## Exercise on films that contain silver: mean nearest-neighbour distance and surface energy

The table below lists the mean nearest-neighbour distance and surface energy of 12 films that contain silver, all calculated with PBEsol in GPAW.

| crystal | crystal structure | film | mean nearest-neighbour distance (Å) | surface energy (J/m²) |
|---|---|---|---|---|
| NiCu3Ag2(100) | C2/m | 15.9 Å | 2.554 | 1.486 |
| KAgMo2C2(11-20) | P-6m2 | 4.7 Å | 2.229 | 1.316 |
| Al2CoAg(110) | P4mm | 6.8 Å | 2.465 | 1.243 |
| LiGaAg2(110) | Heusler | 4.4 Å | 2.695 | 0.865 |
| Li4AlCu2Ag(11-20) | R-3m | 6.4 Å | 2.484 | 0.858 |
| InAgAu(110) | half-Heusler | 6.8 Å | 2.716 | 0.811 |
| LaAgSO(100) | P4/nmm | 4.0 Å | 2.362 | 0.805 |
| Li2CdAg(100) | F-43m | 11.4 Å | 2.736 | 0.798 |
| Li3Ag2(110) | P4/mmm | 8.9 Å | 2.717 | 0.685 |
| InAg3(10-10) | P-3m1 | 5.2 Å | 2.780 | 0.664 |
| Li3Ag(110) | Fm-3m | 11.3 Å | 2.703 | 0.663 |
| AgSn2(110) | I4/mmm | 4.6 Å | 2.850 | 0.513 |

Compare the mean nearest-neighbour distance with the surface energy: where the first is larger, the second is usually lower. The tendency does not hold for NiCu3Ag2(100) and LaAgSO(100). The mean nearest-neighbour distance of NiCu3Ag2(100) is larger, 2.554 Å against 2.362 Å, but its surface energy, 1.486 J/m², is higher than that of LaAgSO(100), 0.805 J/m².